In this exercise we look at 9 antimony-doped crystals. Their change in volume per atom, substitution energy and distance to the site's neighbours were calculated with PET-MAD-S 1.6, using UPET 0.3.1, and are listed in the table.

```json
[
  {"crystal": "SnPbTe2", "crystal structure": "P4/mmm", "defect": "Sb-doped, cell of 32 atoms", "change in volume (%)": -0.73, "substitution energy (eV)": 0.8, "mean distance to neighbours (Å)": 3.132},
  {"crystal": "Pb3TeSeS", "crystal structure": "P3m1", "defect": "Sb-doped, cell of 24 atoms", "change in volume (%)": -0.43, "substitution energy (eV)": 1.2, "mean distance to neighbours (Å)": 3.147},
  {"crystal": "SiSn2Pb", "crystal structure": "P2_1/m", "defect": "Sb-doped, cell of 32 atoms", "change in volume (%)": -0.21, "substitution energy (eV)": -0.2, "mean distance to neighbours (Å)": 2.839},
  {"crystal": "BaYAgTe3", "crystal structure": "Cmcm", "defect": "Sb-doped, cell of 36 atoms", "change in volume (%)": 0.01, "substitution energy (eV)": 1.7, "mean distance to neighbours (Å)": 2.947},
  {"crystal": "GaPt6Sn", "crystal structure": "P4/mmm", "defect": "Sb-doped, cell of 32 atoms", "change in volume (%)": 0.87, "substitution energy (eV)": 0.6, "mean distance to neighbours (Å)": 2.863},
  {"crystal": "Hf5Si3", "crystal structure": "P6_3/mcm", "defect": "Sb-doped, cell of 32 atoms", "change in volume (%)": 1.50, "substitution energy (eV)": 0.8, "mean distance to neighbours (Å)": 2.969},
  {"crystal": "SiGe", "crystal structure": "P3m1", "defect": "Sb-doped, cell of 32 atoms", "change in volume (%)": 1.56, "substitution energy (eV)": 0.7, "mean distance to neighbours (Å)": 2.572},
  {"crystal": "Al3AsP2", "crystal structure": "P3m1", "defect": "Sb-doped, cell of 48 atoms", "change in volume (%)": 1.58, "substitution energy (eV)": 1.5, "mean distance to neighbours (Å)": 2.562},
  {"crystal": "Ta5Si3", "crystal structure": "I4/mcm", "defect": "Sb-doped, cell of 32 atoms", "change in volume (%)": 2.04, "substitution energy (eV)": 2.9, "mean distance to neighbours (Å)": 2.701}
]
```

Looking at the distance to the site's neighbours column, the largest value belongs to Sb-doped Pb3TeSeS (3.147 Å) and the smallest to Sb-doped Al3AsP2 (2.562 Å). A larger distance to the site's neighbours mostly goes with a smaller change in volume per atom in this table. The tendency does not hold for Sb-doped Hf5Si3 and Sb-doped SiSn2Pb: Sb-doped Hf5Si3 has the larger distance to the site's neighbours, 2.969 Å against 2.839 Å, but a larger change in volume per atom, 1.50 % against −0.21 %. A mean distance to the site's neighbours of 3.075 Å is found for the 3 crystals that contain tellurium, and one of 2.751 Å for the others. The distance to the site's neighbours of Sb-doped BaYAgTe3 (2.947 Å) is close to that of Sb-doped Hf5Si3 (2.969 Å). Their change in volume per atom, however, differs clearly: 0.01 % for Sb-doped BaYAgTe3, 1.50 % for Sb-doped Hf5Si3. Each defect is neutral, and its energy is counted for atoms exchanged with the pure elements.